# Calculated maximum zone-centre phonon frequency without LO shift, minimum optical phonon frequency and mean nearest-neighbour distance for crystals of space group P-4m2

SevenNet-l3i5 calculations in SevenNet supply the maximum zone-centre phonon frequency without LO shift, minimum optical phonon frequency and mean nearest-neighbour distance for the 13 crystals of space group P-4m2 of this table. Unlike the other columns, the mean atomic mass follows directly from the formula.

| crystal | max. phonon at Γ, no LO shift (cm⁻¹) | mean atomic mass (u) | min. optical phonon at Γ (cm⁻¹) | mean nearest-neighbour distance (Å) |
|---|---|---|---|---|
| Zr3HfS8 | 359 | 59 | −35.78 | 2.574 |
| Hf3NbS8 | 376 | 74 | −42.14 | 2.525 |
| MgCdTe2 | 228 | 98 | 36.69 | 2.832 |
| ZrHfGe2O8 | 718 | 45 | −90.04 | 1.964 |
| NiIrRu2Ge2 | 258 | 100 | 64.79 | 2.484 |
| YTaO4 | 653 | 56 | −172.27 | 2.130 |
| Al2O3 | 832 | 20 | −247.73 | 1.951 |
| LaNbO4 | 615 | 49 | −215.48 | 2.181 |
| LaTaO4 | 631 | 64 | −194.49 | 2.178 |
| Ga4AsP3 | 333 | 56 | 74.70 | 2.396 |
| ZrHfTa2O8 | 595 | 63 | −63.90 | 2.038 |
| ZrTi3Se8 | 250 | 72 | −102.63 | 2.535 |
| AlGaIn2P4 | 402 | 56 | 68.21 | 2.445 |

The minimum optical phonon frequency mostly falls as the maximum zone-centre phonon frequency without LO shift rises across the table. AlGaIn2P4 runs against this: its maximum zone-centre phonon frequency without LO shift is higher than that of ZrTi3Se8 (402 cm⁻¹ against 250 cm⁻¹), yet its minimum optical phonon frequency is higher (68.21 cm⁻¹ against −102.63 cm⁻¹). ZrHfGe2O8 and LaNbO4 form a further exception: ZrHfGe2O8 has the higher maximum zone-centre phonon frequency without LO shift (718 cm⁻¹ against 615 cm⁻¹), yet its minimum optical phonon frequency is higher than that of LaNbO4 (−90.04 cm⁻¹ against −215.48 cm⁻¹). For the 6 crystals that contain oxygen, the mean minimum optical phonon frequency comes to −163.99 cm⁻¹. For the others it comes to 9.12 cm⁻¹. The highest minimum optical phonon frequency is found for Ga4AsP3 and the lowest for Al2O3, with 74.70 cm⁻¹ and −247.73 cm⁻¹.

Phonon frequencies printed with a minus sign are imaginary. They show that the structure cannot remain stable in this form.